Calculated maximum gap near the Fermi level and maximum atomic spin moment across point defects in crystals that contain vanadium

The values of maximum gap near the Fermi level and maximum atomic spin moment in the table come from r2SCAN calculations in VASP on 10 point defects in crystals that contain vanadium.

```
crystal    crystal structure                                              defect  max. gap near the Fermi level (eV)  max. spin moment of an atom (μB)
TaNbV2O10                 Pm                                                5% N                                0.71                             0.578
HfVO4                   P2_1                   Li interstitial, cell of 25 atoms                                1.15                             1.423
VSeO4                 P2_1/c  O vacancy (next to 1 Se and 2 V), cell of 47 atoms                                0.87                             1.053
LiVMnO4                 Cmcm                                             12.5% N                                0.46                             4.071
BiVO4                 I4_1/a            far pair of Cl dopants, cell of 24 atoms                                1.40                             0.975
LaVO4               I4_1/amd                                               25% W                                3.14                             0.243
ScVO4                 I4_1/a                                              25% Pb                                2.39                             0.197
Ba3V2O8                 R-3m                          Zr-doped, cell of 26 atoms                                3.05                             0.370
LiV2O5                  Pnma                          Mo-doped, cell of 32 atoms                                1.65                             1.413
CaV2O5                  Pmmn                          Cr-doped, cell of 32 atoms                                0.54                             2.032
```

LaVO4 with 25% W shows the largest maximum gap near the Fermi level in the table (3.14 eV), while LiVMnO4 with 12.5% N shows the smallest (0.46 eV). Crystals with a larger maximum atomic spin moment mostly have a smaller maximum gap near the Fermi level. Mo-doped LiV2O5 and TaNbV2O10 with 5% N run against this tendency: Mo-doped LiV2O5 has the larger maximum atomic spin moment of the two (1.413 μB against 0.578 μB), yet its maximum gap near the Fermi level, 1.65 eV, is larger than that of TaNbV2O10 with 5% N, 0.71 eV.